Crystals that contain zirconium compared by elastic constant C13, band gap and elastic constant C12

Here are 7 crystals that contain zirconium. Their elastic constant C13, band gap and elastic constant C12 were calculated with PBEsol in GPAW.

```json
[
  {"crystal": "ZrNb3N4", "structure": "P-6m2", "C13 (GPa)": 163, "band gap (eV)": 0.000, "C12 (GPa)": 195.3},
  {"crystal": "ZrIrSi3", "structure": "I4mm", "C13 (GPa)": 122, "band gap (eV)": 0.000, "C12 (GPa)": 156.3},
  {"crystal": "KLaZr2O6", "structure": "P4/mmm", "C13 (GPa)": 101, "band gap (eV)": 2.995, "C12 (GPa)": 69.4},
  {"crystal": "ZrHfZn", "structure": "I4mm", "C13 (GPa)": 101, "band gap (eV)": 0.000, "C12 (GPa)": 76.8},
  {"crystal": "Ba2ZrHfO6", "structure": "P4/mmm", "C13 (GPa)": 83, "band gap (eV)": 3.295, "C12 (GPa)": 82.8},
  {"crystal": "Sr2ZrHfO6", "structure": "P4/mmm", "C13 (GPa)": 75, "band gap (eV)": 3.420, "C12 (GPa)": 74.7},
  {"crystal": "ZrPbSeO2", "structure": "P4/mmm", "C13 (GPa)": 27, "band gap (eV)": 0.854, "C12 (GPa)": 109.9}
]
```

A larger band gap usually goes with a lower elastic constant C13. Ba2ZrHfO6 breaks the pattern relative to ZrPbSeO2, with a larger band gap (3.295 eV vs 0.854 eV) but a higher elastic constant C13 (83 GPa vs 27 GPa). Averaged over the 4 crystals that contain oxygen, the band gap is 2.641 eV, against 0.000 eV for the rest.